The table lists the calculated density of states near the Fermi level and work function of 11 films with (11-20) faces, obtained with PBE in CP2K. The crystal structures were relaxed beforehand with PBEsol.

```
crystal	crystal structure	film	DOS within 0.2 eV of the Fermi level (states/eV per atom)	work function (eV)
RuW(11-20)	R-3m	4.1 Å	1.0	4.06
NaMoO2(11-20)	R-3m	8.5 Å	0.4	2.27
NbC(11-20)	P6_3/mmc	6.2 Å	0.4	3.98
Ta2Nb2C3(11-20)	R3m	7.8 Å	0.7	3.86
NiPd2IrSi2(11-20)	P3m1	4.0 Å	0.7	4.81
IrRu(11-20)	R-3m	5.4 Å	1.1	4.77
LuZrHf2(11-20)	P-6m2	8.1 Å	1.1	3.05
TiRh(11-20)	WC type	10.0 Å	1.3	3.91
RhMo(11-20)	WC type	5.5 Å	1.2	4.44
PtTeSe(11-20)	P3m1	7.8 Å	0.7	4.94
MoP(11-20)	WC type	9.6 Å	0.9	4.67
```

The work function of NiPd2IrSi2(11-20) (4.81 eV) is close to that of IrRu(11-20) (4.77 eV), while the density of states near the Fermi level is 0.7 states/eV per atom and 1.1 states/eV per atom respectively. Across the table, density of states near the Fermi level does not follow work function in any evident way.